## Calculated maximum atomic spin moments of crystals of space group F-43m that contain oxygen

For 7 crystals of space group F-43m that contain oxygen, we worked out the maximum atomic spin moments. The method was PBE+U, and the program was GPAW. The table shows the values. The structures used here come from an earlier relaxation with PBEsol. The mean atomic mass is fixed by the formula. The calculations do not change it.

| crystal | max. spin moment of an atom (μB) | mean atomic mass (u) |
|---|---|---|
| BaSrVSbO6 | 1.94 | 49.4 |
| ZnCo5O8 | 2.91 | 34.9 |
| KLaHfFeO6 | 3.70 | 50.8 |
| LiMgFe4O8 | 4.07 | 27.3 |
| ZnFe5O8 | 4.11 | 33.8 |
| Fe4CoCuO8 | 4.15 | 33.8 |
| Ti4MnFeO8 | 4.41 | 30.7 |

Crystals with a larger maximum atomic spin moment mostly have a lower mean atomic mass. This is a trend, not a strict rule. An exception is Fe4CoCuO8. Its maximum atomic spin moment is larger than that of LiMgFe4O8, at 4.15 μB against 4.07 μB. Its mean atomic mass is higher, though, at 33.8 u against 27.3 u. Ti4MnFeO8 has the largest maximum atomic spin moment in the table, at 4.41 μB. BaSrVSbO6 has the smallest maximum atomic spin moment, at 1.94 μB.